### Calculated volume per atom, Young's modulus and Fermi velocity for crystals that contain tungsten

Calculations with optB88-vdW in VASP 6.6.1 were carried out for 6 crystals that contain tungsten. The table lists the resulting volume per atom, Young's modulus and Fermi velocity. The mean atomic mass column was taken from the formula, not from the calculations.

```
crystal   structure  volume per atom (Å³)  Young's modulus (GPa)  mean atomic mass (u)  mean Fermi velocity (×10⁵ m/s)
TaW2Mo      Heusler                16.474                    291                 161.1                           7.628
IrW            Pmma                15.239                    464                 188.0                           5.691
TiTaW2      Heusler                16.515                    162                 149.1                           5.183
Co3W     Cu3Au type                11.556                    383                  90.2                           2.366
WSiGe          I4mm                14.768                    347                  94.9                           4.564
TaNbW2      Heusler                16.970                    217                 160.4                           6.929
```

In most cases, the crystals with the larger volume per atom showed the lower Young's modulus. IrW and Co3W went against this trend. IrW had the larger volume per atom of the two (15.239 Å³ against 11.556 Å³), yet its Young's modulus was higher: 464 GPa against 383 GPa. TaW2Mo and TiTaW2 had nearly the same volume per atom (16.474 Å³ and 16.515 Å³) but clearly different Young's modulus: 291 GPa against 162 GPa.